For 7 crystals of space group Pc we have calculated the Debye temperature and minimum optical phonon frequency with PET-OMAD-S, using UPET 0.3.1, and the results are collected in the following table.

| crystal | elastic Debye temperature (K) | min. optical phonon at Γ (cm⁻¹) |
|---|---|---|
| HfWO4 | 431 | 125.54 |
| TaNbP2 | 446 | 122.08 |
| TaNbSb2 | 304 | 70.05 |
| VMo3C2 | 583 | 141.49 |
| TaNbBi2 | 216 | 42.49 |
| TaNbN2 | 610 | 151.25 |
| HfTiS4 | 334 | 67.41 |

In most cases, a crystal with a higher minimum optical phonon frequency also has a higher Debye temperature, though this should be read as a tendency rather than a strict rule. The tendency does not hold for HfWO4 and TaNbP2. With a higher minimum optical phonon frequency (125.54 cm⁻¹ against 122.08 cm⁻¹), HfWO4 still has a lower Debye temperature (431 K against 446 K). The Debye temperature is highest for TaNbN2, where it reaches 610 K, and lowest for TaNbBi2, where it comes to 216 K.